## Crystals that contain nitrogen: calculated density of states near the Fermi level, density and mean nearest-neighbour distance

The table lists the density of states near the Fermi level, density and mean nearest-neighbour distance of 10 crystals that contain nitrogen, calculated with r2SCAN in VASP. Mean atomic masses are taken from the chemical formula rather than from the calculations. Some of the crystals here exist only on paper, and calculations of this sort cannot show which of them can be made.

```
crystal    structure  mean atomic mass (u)  DOS within 0.2 eV of the Fermi level (states/eV per atom)  density (g/cm³)  mean nearest-neighbour distance (Å)
TaWMoN3         Amm2                    84                                                      0.447             13.4                                2.184
Hf2TiCN2        P3m1                    74                                                      0.288             11.0                                2.204
Ta2NbVN4        P3m1                    70                                                      0.315              9.4                                1.938
Hf2TiVN4        P4mm                    64                                                      0.494             10.1                                2.078
ZrNbN2        P4/nmm                    53                                                      0.352              7.7                                2.196
Ti4TaC2N3        R3m                    44                                                      0.369              7.3                                2.140
Ti3Nb2N5      I4/mmm                    40                                                      0.438              6.6                                2.130
Sc3AlN         Pm-3m                    35                                                      0.460              3.4                                2.389
Ti2CN           R-3m                    30                                                      0.318              5.1                                2.139
Si4CN3          Cmmm                    21                                                      0.231              3.8                                2.066
```

In this table there is no clear relation between the density of states near the Fermi level and the mean nearest-neighbour distance. The mean nearest-neighbour distance is largest for Sc3AlN, at 2.389 Å, and smallest for Ta2NbVN4, at 1.938 Å.